**Elastic constant C12, elastic constant C11 and minimum optical phonon frequency of crystals that contain aluminium**

Using PBEsol in VASP 6.6.1, elastic constant C12, elastic constant C11 and minimum optical phonon frequency were calculated for 17 crystals that contain aluminium, and the table gives the results. The column of mean atomic mass follows from the formula alone.

```
crystal                C12 (GPa)  C11 (GPa)  mean atomic mass (u)  min. optical phonon at Γ (cm⁻¹)
AlNiRhRu (F-43m)             198        276                 72.41                           166.45
Al2O3 (R-3c)                 157        470                 20.39                           300.33
AlB2N3 (P3m1)                154        564                 15.10                           233.60
TaAl5CuW (P4/mmm)            152        235                 70.41                            41.64
AlCuRu (half-Heusler)        152        177                 63.87                           220.89
NbMnAlCo (F-43m)             140        377                 58.44                           220.62
AlCo2Ag (P4/mmm)             137        238                 63.18                            89.53
AlIn2N3 (P3m1)               102        250                 49.77                            69.84
TiAl2 (fluorite)              69         88                 33.94                           239.71
AlGaSe3 (R32)                 62        127                 66.72                            70.08
Al2GaAs2N (I-4m2)             62        178                 47.92                            71.50
Al3Ag (Cu3Au type)            61        152                 47.20                            97.36
Al2Ga3InP6 (R3)               54        146                 46.98                            68.77
Al3B2As3P2 (R3m)              49        159                 38.93                            54.55
Al4GaSb5 (I-4)                34         87                 78.65                            71.08
KNaAl2Te4 (I422)              18         34                 78.31                            48.19
CaAl6 (Pm-3m)                 10         87                 28.85                           -96.53
```

In most cases, the minimum optical phonon frequency is higher where the elastic constant C12 is higher. TaAl5CuW runs against this: its elastic constant C12 is higher than that of Al3Ag (152 GPa against 61 GPa), yet its minimum optical phonon frequency, 41.64 cm⁻¹, is lower than the 97.36 cm⁻¹ of Al3Ag. With 300.33 cm⁻¹, Al2O3 has the highest minimum optical phonon frequency in the table, while CaAl6 has the lowest, -96.53 cm⁻¹. For AlB2N3 and TaAl5CuW, similar values of elastic constant C12, 154 GPa and 152 GPa, come with distinct values of minimum optical phonon frequency, 233.60 cm⁻¹ and 41.64 cm⁻¹. In the phonon table, a negative frequency stands for an imaginary one. Any such entry means that the structure is not stable in this form.